### Aluminium-doped crystals that contain sulfur compared by change in volume per atom, distance to the site's neighbours and maximum gap near the Fermi level

For 6 aluminium-doped crystals that contain sulfur, the change in volume per atom, distance to the site's neighbours and maximum gap near the Fermi level shown below come from calculations with PBE+D3(BJ), run in the unnamed code.

| crystal | crystal structure | defect | change in volume (%) | mean distance to neighbours (Å) | max. gap near the Fermi level (eV) |
|---|---|---|---|---|---|
| SnS2 | CdI2 type | Al-doped, cell of 27 atoms | −4.1 | 2.46 | 0.9 |
| Ga3InSe2S2 | P3m1 | Al-doped, cell of 32 atoms | −1.2 | 2.35 | 1.1 |
| Sb2TeSeS | P2/m | Al-doped, cell of 40 atoms | −0.7 | 2.71 | 0.6 |
| GeSnSe2S2 | Pm | Al-doped, cell of 24 atoms | −0.3 | 2.52 | 0.3 |
| SiS2 | Ibam | Al-doped, cell of 48 atoms | −0.1 | 2.25 | 2.5 |
| Ga8Se7S | Cm | Al-doped, cell of 32 atoms | 0.0 | 2.40 | 0.9 |

Looking at maximum gap near the Fermi level alone, Al-doped SiS2 leads with 2.5 eV, and Al-doped GeSnSe2S2 trails with 0.3 eV. As a rule, the maximum gap near the Fermi level falls as the distance to the site's neighbours rises in this table. The tendency has exceptions, among them Al-doped Sb2TeSeS and Al-doped GeSnSe2S2. Although the distance to the site's neighbours of Al-doped Sb2TeSeS is larger, at 2.71 Å against 2.52 Å, its maximum gap near the Fermi level is larger: 0.6 eV against 0.3 eV.